### On the density and lattice parameter a of crystals of space group Fm-3m that contain oxygen

The table below lists the density and lattice parameter a of 8 crystals of space group Fm-3m that contain oxygen, which I calculated with PET-OMAD-S+D3(BJ) in UPET. The mean atomic mass in the table is not a result of the calculations. It follows directly from the formula.

```
crystal    density (g/cm³)  mean atomic mass (u)  a (Å)
Sr2ZnMoO6            5.940                    43  7.850
Sr2TiSnO6            5.899                    44  7.900
BaSrZr2O6            5.929                    50  8.262
Sr2ZnWO6             7.083                    52  7.873
BaTi2PbO6            7.386                    54  7.842
Ba2ZrHfO6            7.479                    64  8.285
Ba2CdWO6             7.814                    67  8.276
Ba2LaTaO6            7.122                    69  8.636
```

The density ranges from 5.899 g/cm³ for Sr2TiSnO6 up to 7.814 g/cm³ for Ba2CdWO6. As a rough rule, the higher the density, the higher the mean atomic mass, with some exceptions. I would point to Ba2ZrHfO6 and Ba2LaTaO6 as a case that goes against this. Although Ba2ZrHfO6 has the higher density (7.479 g/cm³, compared with 7.122 g/cm³), its mean atomic mass (64 u) is lower than that of Ba2LaTaO6 (69 u). The heavier atoms of Ba2LaTaO6 would suggest a higher density, but they occupy more room (16.10 Å³ per atom against 14.22 Å³ for Ba2ZrHfO6). That is what makes Ba2LaTaO6 the less dense of the two. Among the 4 crystals that contain strontium, the density averages 6.213 g/cm³. Among the others it averages 7.450 g/cm³. A near match in density, 7.083 g/cm³ for Sr2ZnWO6 and 7.122 g/cm³ for Ba2LaTaO6, does not carry over to the mean atomic mass, which is 52 u and 69 u.